My calculations with HSEsol in the unnamed code gave the minimum direct gaps of the 10 crystals of space group R3m shown in the table. The atomic positions and cell shapes come from a relaxation that I had done before with r2SCAN. The column with the mean atomic mass only depends on the formula, so it is not a calculated result.

| crystal | minimum direct gap (eV) | mean atomic mass (u) |
|---|---|---|
| HfGe2N4 | 2.2 | 54 |
| ZnS | 3.3 | 49 |
| HgZnTe2 | 0.7 | 130 |
| Ga4SbAsP2 | 0.4 | 67 |
| HgSnCO | 0.2 | 87 |
| Ge2SnN4 | 2.3 | 46 |
| Al3InSb2P2 | 1.1 | 63 |
| Y3Sc4N7 | 1.7 | 39 |
| Ge2SiN4 | 3.2 | 33 |
| In4CdSb4S | 0.2 | 109 |

I split the table into the 3 crystals that contain germanium and the rest. The first group has a mean minimum direct gap of 2.6 eV, the second one of 1.1 eV. Crystals with a higher mean atomic mass mostly have a smaller minimum direct gap, though this is a tendency and not a strict rule. I noticed at least one case that does not fit. With 49 u, the mean atomic mass of ZnS is higher than the 39 u of Y3Sc4N7, but the minimum direct gap of ZnS is larger, at 3.3 eV against 1.7 eV. HgZnTe2 and HgSnCO also do not follow the pattern. With 130 u, HgZnTe2 has the higher mean atomic mass of the two (HgSnCO has 87 u), but its minimum direct gap is larger: 0.7 eV for HgZnTe2 and 0.2 eV for HgSnCO.